I ran PBEsol calculations in CP2K 2026.2 for 10 crystals that contain selenium, and the table gives their minimum direct gaps. Before these calculations, I relaxed the crystal structures with r2SCAN. I did not calculate the mean atomic mass. It comes directly from the chemical formula.

```
crystal	structure	minimum direct gap (eV)	mean atomic mass (u)
Cd6HgTe6Se	Cm	0.208	122.83
Mg3SnPb2Se6	C2/m	0.571	89.99
LuAgSe2	P2_12_12_1	1.118	110.20
NaLiTa2Se6	Amm2	1.180	86.57
LaScSe3	Pnma	1.302	84.16
LaYSe3	Pnma	1.927	92.95
Li2ZrSeO6	R3	2.653	28.01
Na5H7Se4O18	P-1	3.427	21.35
KPH2SeO3	Cm	3.892	24.88
GeSe2O6	P2_1/c	4.058	36.29
```

In this set, GeSe2O6 has the largest minimum direct gap and Cd6HgTe6Se the smallest minimum direct gap, with values of 4.058 eV and 0.208 eV. Where the minimum direct gap is larger, the mean atomic mass is mostly lower. Against this trend, LaYSe3 has a mean atomic mass of 92.95 u, which is higher than the 86.57 u of NaLiTa2Se6, although its minimum direct gap of 1.927 eV is larger than the 1.180 eV of NaLiTa2Se6.